### Calculated outward shift of the neighbours, maximum atomic spin moment, maximum gap near the Fermi level and maximum shift of a host atom of point defects in crystals that contain magnesium

For 10 point defects in crystals that contain magnesium, outward shift of the neighbours, maximum atomic spin moment, maximum gap near the Fermi level and maximum shift of a host atom were computed with VASP at the PBEsol level and are collected below.

```
crystal   crystal structure                                                                 defect  mean outward shift of neighbours (Å)  max. spin moment of an atom (μB)  max. gap near the Fermi level (eV)  max. shift of a host atom (Å)
CaMg2I6                   –                      I vacancy (next to 3 Mg), sheet, cell of 26 atoms                                 −0.03                              0.05                                2.36                            0.2
Mg3CdF8                Pmmm                             Mg vacancy (site 3 of 3), cell of 35 atoms                                  0.18                              0.23                                4.83                            0.3
MgGa2O4                Imma                             Ga vacancy (4-fold site), cell of 27 atoms                                  0.19                              0.53                                2.06                            0.2
MgGeO3                 Cmcm                                           Mg vacancy, cell of 29 atoms                                  0.06                              0.31                                2.61                            0.2
MgZnCdO3                 Cm  Mg vacancy, +1% biaxial strain in the (11-20) plane, cell of 23 atoms                                  0.16                              0.18                                0.90                            0.2
MgI2                      –                              Mg-on-I antisite, sheet, cell of 36 atoms                                 −0.12                              0.08                                1.65                            0.3
MgZnO2                   Cm                             Mg vacancy (site 1 of 3), cell of 35 atoms                                  0.24                              0.25                                1.89                            0.3
Mg5CdO6                C2/m                             Mg vacancy (site 2 of 3), cell of 23 atoms                                  0.15                              0.22                                2.99                            0.2
Mg3CdO4               Pm-3m                                           Mg vacancy, cell of 31 atoms                                  0.17                              0.00                                1.64                            0.2
MgZn2O3                  Cm                             Zn vacancy (site 1 of 4), cell of 35 atoms                                  0.23                              0.25                                1.58                            0.4
```

Within this table, maximum gap near the Fermi level gives little indication of maximum atomic spin moment. With 4.83 eV, the maximum gap near the Fermi level of the Mg vacancy in Mg3CdF8 is the largest in the set. At the other end, the Mg vacancy in MgZnCdO3 has 0.90 eV. Crystals that contain zinc (3 in total) have a mean maximum gap near the Fermi level of 1.46 eV, against 2.59 eV for the others.